The table lists band gap, density and lattice parameter b for 9 crystals of space group C222 that contain oxygen. All values were calculated with r2SCAN in the unnamed plane-wave code.

```
crystal    band gap (eV)  density (g/cm³)   b (Å)
Si2GeO6              5.4            2.864   9.016
Zr3GeO8              4.3            4.927  10.400
ZrHfSi2O8            4.1            5.551   9.810
ZrTi3O8              2.7            4.139   9.912
Sn2CO6               2.4            3.893   9.018
Ge3Sn9O16            1.8            6.015  12.073
Si3Sn9O16            1.5            5.810  11.979
ZrHfNb2O8            0.0            5.899  10.319
ZrHfMo2O8            0.0            6.027  10.463
```

The 3 crystals that contain germanium have a mean band gap of 3.8 eV. The others average 1.8 eV. Crystals with a higher density mostly have a smaller band gap. The trend is not strict. Zr3GeO8 goes against this. Its density is higher than that of Sn2CO6, 4.927 g/cm³ against 3.893 g/cm³. Yet its band gap is larger: 4.3 eV against 2.4 eV.